**Computed band gap and effective electron mass for a set of crystals that contain oxygen**

The following table collects band gap and effective electron mass for 16 crystals that contain oxygen. These are calculated values, obtained with GLLB-SC using GPAW. The crystal structures were relaxed beforehand with r2SCAN, a different method from the one used for these values. We should keep in mind that the mean atomic mass is taken from the formula. It is not a calculated result.

<table>
<tr><th>crystal</th><th>band gap (eV)</th><th>mean atomic mass (u)</th><th>electron mass (mₑ)</th></tr>
<tr><td>SiO2 (C222_1)</td><td>10.09</td><td>20</td><td>0.593</td></tr>
<tr><td>YSc2InO6 (R3)</td><td>6.53</td><td>39</td><td>0.561</td></tr>
<tr><td>Zr2HfTiO8 (I-4)</td><td>5.71</td><td>45</td><td>3.356</td></tr>
<tr><td>ZnCdSi2O6 (R3)</td><td>5.24</td><td>33</td><td>0.374</td></tr>
<tr><td>Ba2TiSnO6 (P4mm)</td><td>4.65</td><td>54</td><td>0.543</td></tr>
<tr><td>SnSiO4 (P2_1/c)</td><td>4.48</td><td>35</td><td>0.354</td></tr>
<tr><td>Ba3ZrTi2O9 (Pmm2)</td><td>4.25</td><td>50</td><td>1.086</td></tr>
<tr><td>KNa2CuO2 (I4mm)</td><td>4.13</td><td>30</td><td>0.807</td></tr>
<tr><td>BaTiO3 (cubic perovskite)</td><td>3.74</td><td>47</td><td>0.770</td></tr>
<tr><td>Zr2Pb4Sb2O13 (Imm2)</td><td>3.35</td><td>70</td><td>0.401</td></tr>
<tr><td>Ti2SiSnO8 (Pmmm)</td><td>3.31</td><td>31</td><td>0.997</td></tr>
<tr><td>MgZn3O4 (Cc)</td><td>3.26</td><td>36</td><td>0.299</td></tr>
<tr><td>SnO2 (rutile)</td><td>3.10</td><td>50</td><td>0.250</td></tr>
<tr><td>MgZn3O4 (P3m1)</td><td>3.00</td><td>36</td><td>0.296</td></tr>
<tr><td>V2O5 (Pbam)</td><td>2.51</td><td>26</td><td>1.249</td></tr>
<tr><td>Au2O3 (Fdd2)</td><td>1.98</td><td>88</td><td>0.984</td></tr>
</table>

The effective electron mass of Zr2HfTiO8, 3.356 mₑ, is the largest in the table, while that of SnO2, 0.250 mₑ, is the smallest. In this table the effective electron mass and the mean atomic mass show no clear relation to each other. The effective electron mass is almost the same for Ti2SiSnO8 and Au2O3, at 0.997 mₑ and 0.984 mₑ. Their mean atomic masses, 31 u and 88 u, differ clearly.